Maximum shift of a host atom and defect formation energy, carbon vacancies in crystals that contain carbon

The table below holds maximum shift of a host atom and defect formation energy for 12 carbon vacancies in crystals that contain carbon. All values were calculated with PBEsol using GPAW.

<table>
<tr><th>crystal</th><th>crystal structure</th><th>defect</th><th>max. shift of a host atom (Å)</th><th>defect formation energy (eV)</th></tr>
<tr><td>NbC</td><td>rock salt</td><td>C vacancy, cell of 31 atoms</td><td>0.11</td><td>-1.052</td></tr>
<tr><td>TiC</td><td>rock salt</td><td>C vacancy, cell of 31 atoms</td><td>0.08</td><td>-0.993</td></tr>
<tr><td>Ga3InC3</td><td>P-6m2</td><td>C vacancy (5-fold site), cell of 27 atoms</td><td>0.18</td><td>-0.229</td></tr>
<tr><td>SiSnC2</td><td>P3m1</td><td>C vacancy (site 4 of 6), cell of 35 atoms</td><td>0.15</td><td>-0.052</td></tr>
<tr><td>Si5GeSnC5</td><td>Cm</td><td>C vacancy (site 3 of 3), cell of 35 atoms</td><td>0.40</td><td>0.187</td></tr>
<tr><td>SnC</td><td>P6_3mc</td><td>C vacancy (site 2 of 2), cell of 31 atoms</td><td>0.11</td><td>0.340</td></tr>
<tr><td>MoSi3C4</td><td>P3m1</td><td>C vacancy (site 1 of 4), cell of 31 atoms</td><td>0.18</td><td>0.716</td></tr>
<tr><td>ZrTa2C3</td><td>P-3m1</td><td>C vacancy (next to 6 Ta), cell of 23 atoms</td><td>0.05</td><td>0.758</td></tr>
<tr><td>TiSiC2</td><td>P6_3mc</td><td>C vacancy (next to 3 Si and 1 Ti), cell of 31 atoms</td><td>0.21</td><td>1.863</td></tr>
<tr><td>TaNbC</td><td>P3m1</td><td>C vacancy, cell of 26 atoms</td><td>0.05</td><td>3.016</td></tr>
<tr><td>SrHfB2C2</td><td>P-3m1</td><td>C vacancy, cell of 23 atoms</td><td>0.11</td><td>3.101</td></tr>
<tr><td>Si4SnC5</td><td>Cm</td><td>C vacancy (site 4 of 5), cell of 29 atoms</td><td>0.14</td><td>4.340</td></tr>
</table>

Checked defect formation energy against maximum shift of a host atom: no clear connection in these data. Averaged over the 5 crystals that contain silicon, the maximum shift of a host atom is 0.22 Å. Over the rest it is 0.10 Å. Defect energies: neutral defects, atoms exchanged with the pure elements.